# Calculated minimum direct gap and effective hole mass for a set of crystals of two elements

The table below lists the minimum direct gap and effective hole mass of 10 crystals of two elements, calculated with PBE in FLEUR. The crystal structures used here had been relaxed beforehand with PBEsol.

```
crystal               minimum direct gap (eV)  hole mass (mₑ)
ZrO2 (rutile)                             3.7             1.8
KCl (rock salt)                           5.3             1.6
PbCl2 (fluorite)                          4.0             1.3
Li3N (P6_3/mmc)                           2.2             1.1
MgO (rock salt)                           4.7             0.9
SiC (wurtzite)                            4.0             0.7
Na2Te (antifluorite)                      2.1             0.6
SiC5 (P3m1)                               3.2             0.5
BaSe (rock salt)                          2.2             0.5
Si2Ge (Imma)                              0.9             0.2
```

The minimum direct gap ranges from 0.9 eV for Si2Ge to 5.3 eV for KCl. In this set, a larger effective hole mass generally comes with a larger minimum direct gap, although the relation is not strict. The rule does not hold for every pair. Although ZrO2 has the larger effective hole mass (1.8 mₑ, compared with 0.9 mₑ for MgO), its minimum direct gap of 3.7 eV is smaller than the 4.7 eV of MgO.